Crystals that contain calcium and their maximum atomic spin moments

The table below lists the maximum atomic spin moments of 15 crystals that contain calcium, calculated with r2SCAN in the unnamed plane-wave code. Before these calculations, all structures had been relaxed with PBEsol. No calculation is needed for the mean atomic mass, which is determined by the formula.

| crystal | structure | mean atomic mass (u) | max. spin moment of an atom (μB) |
|---|---|---|---|
| SrCaRh3O8 | R3m | 43.4 | 0.16 |
| SrCaRu2O6 | I-42m | 42.6 | 1.11 |
| SrCaRu2O6 | P4_2/mcm | 42.6 | 1.11 |
| CaRuO3 | Pnma | 37.8 | 1.12 |
| SrCaZrRuO6 | I-4 | 41.6 | 1.13 |
| BaCaRu2O6 | Pm | 47.6 | 1.13 |
| CaRuO3 | cubic perovskite | 37.8 | 1.13 |
| Ca2TiCrO6 | P4/mmm | 27.6 | 1.62 |
| CaZn5CdCo5 | P3m1 | 64.5 | 1.84 |
| Ca2TiMnO6 | P4/mmm | 27.9 | 2.38 |
| Ca2TiMn2O8 | C2/m | 28.1 | 2.46 |
| Ca2Ti2MnO8 | C2/m | 27.6 | 2.50 |
| Ca2Mn3O8 | C2/m | 28.7 | 2.52 |
| CaZn5CdFe5 | P3m1 | 63.2 | 2.73 |
| CaMnBiBr | Pmm2 | 96.0 | 4.48 |

Between mean atomic mass and maximum atomic spin moment, the table shows no evident trend. Taking only the 5 crystals that contain manganese, the mean maximum atomic spin moment comes to 2.87 μB. The remaining crystals give 1.31 μB. Among these crystals, the largest maximum atomic spin moment belongs to CaMnBiBr, at 4.48 μB, and the smallest to SrCaRh3O8, at 0.16 μB.